### Computed minimum direct gap, ionisation energy and electron affinity for films that contain lead

For 8 films that contain lead, the minimum direct gap, ionisation energy and electron affinity given below were obtained from LDA calculations carried out in CP2K. The crystal structures used here had previously been relaxed with PBE.

| crystal | crystal structure | film | minimum direct gap (eV) | ionisation energy (eV) | electron affinity (eV) |
|---|---|---|---|---|---|
| SiPbC2(11-20) | P3m1 | 3.4 Å | 0.736 | 5.2 | 4.5 |
| CaAl2SiPb(11-20) | P3m1 | 8.7 Å | 0.410 | 3.9 | 3.7 |
| PbS(10-10) | P6_3mc | 14.2 Å | 0.459 | 5.1 | 4.6 |
| Pb2SeS(110) | P4mm | 9.2 Å | 0.826 | 4.9 | 4.1 |
| MgPbSeS(11-20) | R3m | 4.0 Å | 2.470 | 5.5 | 3.3 |
| Ge3SnPb2(100) | I-4m2 | 4.5 Å | 0.560 | 4.6 | 4.2 |
| SiGe2Pb(010) | Cm | 4.2 Å | 0.755 | 4.8 | 4.4 |
| ZrTiPb2O6(010) | Amm2 | 16.1 Å | 2.352 | 5.7 | 3.4 |

- A larger minimum direct gap is, for most entries, accompanied by a higher ionisation energy.
- This does not apply to every pair. Pb2SeS(110) has a larger minimum direct gap than SiPbC2(11-20) (0.826 eV and 0.736 eV) and nevertheless a lower ionisation energy (4.9 eV and 5.2 eV).
- SiGe2Pb(010) and PbS(10-10) form another such case. With 0.755 eV, SiGe2Pb(010) has a larger minimum direct gap than PbS(10-10) with 0.459 eV, but its ionisation energy is lower, at 4.8 eV against 5.1 eV.
- MgPbSeS(11-20) and CaAl2SiPb(11-20) mark the two ends of the minimum direct gap range, at 2.470 eV and 0.410 eV respectively.